# Mean nearest-neighbour distance and band gap of single layers

The following table holds calculated mean nearest-neighbour distance and band gap for 8 single layers. Tblite was used with GFN1-xTB for all of them.

| crystal | mean nearest-neighbour distance (Å) | band gap (eV) |
|---|---|---|
| BP | 1.86 | 0.8 |
| NbReWMoS8 | 2.41 | 0.5 |
| Nb3SnS8 | 2.42 | 0.0 |
| NbWSeS3 | 2.42 | 0.0 |
| W3TeSe2S3 | 2.47 | 2.0 |
| NbMo2Se3S3 | 2.48 | 0.0 |
| ReWMo2Se8 | 2.54 | 0.0 |
| Ag2IBr | 2.83 | 2.9 |

In this table the mean nearest-neighbour distance and the band gap show no clear relation. Averaged over the 4 crystals that contain niobium, the band gap is 0.1 eV. Averaged over the others, it is 1.4 eV.